The table lists the elastic constant C44, longitudinal speed of sound, Poisson's ratio and minimum direct gap of 13 crystals of space group P-43m, which I calculated with PBEsol in VASP 6.6.1.

| crystal | C44 (GPa) | longitudinal speed of sound (km/s) | Poisson's ratio | minimum direct gap (eV) |
|---|---|---|---|---|
| B4SbAs3 | 132 | 7.120 | 0.16 | 1.06 |
| Ga3InP4 | 59 | 5.668 | 0.26 | 1.17 |
| H4BrN | 12 | 3.946 | 0.27 | 4.25 |
| Be3CdTe4 | 35 | 4.128 | 0.28 | 1.81 |
| TaAu3S4 | 15 | 3.057 | 0.28 | 1.04 |
| AlIn3P4 | 46 | 5.261 | 0.29 | 1.20 |
| K4SnTe4 | 4 | 2.412 | 0.31 | 0.85 |
| YGa3N4 | 72 | 6.380 | 0.34 | 1.86 |
| Mg3CdTe4 | 17 | 3.531 | 0.35 | 1.81 |
| LuSc3N4 | 66 | 6.254 | 0.37 | 2.27 |
| Cd3HgS4 | 25 | 3.901 | 0.37 | 0.58 |
| KSrIn3P4 | 5 | 3.811 | 0.41 | 0.38 |
| Au4BrN | 3 | 2.719 | 0.48 | 1.01 |

At the top of the range in longitudinal speed of sound is B4SbAs3 with 7.120 km/s, at the bottom K4SnTe4 with 2.412 km/s. The longitudinal speed of sound and the elastic constant C44 tend to go together: a higher longitudinal speed of sound mostly comes with a higher elastic constant C44. Compared with Mg3CdTe4, H4BrN has a higher longitudinal speed of sound (3.946 km/s against 3.531 km/s) and still an elastic constant C44 that is lower (12 GPa against 17 GPa). For the 3 crystals that contain tellurium, the longitudinal speed of sound averages 3.357 km/s, while the others average 4.812 km/s.